Density, minimum optical phonon frequency and formation energy of crystals that contain oxygen

Below are the density, minimum optical phonon frequency and formation energy for 8 crystals that contain oxygen, calculated with SevenNet-0 as implemented in SevenNet.

\begin{tabular}{lrrrr}
\hline
crystal & structure & density (g/cm³) & min. optical phonon at Γ (cm⁻¹) & formation energy (eV/atom) \\
\hline
TiNbO4 & P2\_1 & 4.69 & 107 & -2.638 \\
ScTaPb2O6 & P4/mmm & 8.85 & -154 & -2.362 \\
InCuO & Cmme & 6.12 & -35 & -0.525 \\
Be3CuO4 & Amm2 & 3.81 & 84 & -2.096 \\
SrGe2O5 & P-1 & 5.20 & 63 & -2.088 \\
LuTaO4 & Pmn2\_1 & 5.42 & 17 & -3.222 \\
SrNbAl2O6 & R32 & 5.22 & -229 & -2.692 \\
CeSc2PbO6 & R32 & 6.54 & -126 & -2.958 \\
\hline
\end{tabular}

There is a general tendency for the density to be lower where the minimum optical phonon frequency is higher, with some exceptions. One pair that goes against the trend is InCuO and SrNbAl2O6. The minimum optical phonon frequency is −35 cm⁻¹ for InCuO and −229 cm⁻¹ for SrNbAl2O6, while the density is 6.12 g/cm³ and 5.22 g/cm³, so the density of InCuO is higher despite its higher minimum optical phonon frequency.

The phonon frequencies are given with a sign convention in which imaginary values appear as negative numbers. If you see one, the structure is not stable in the form shown.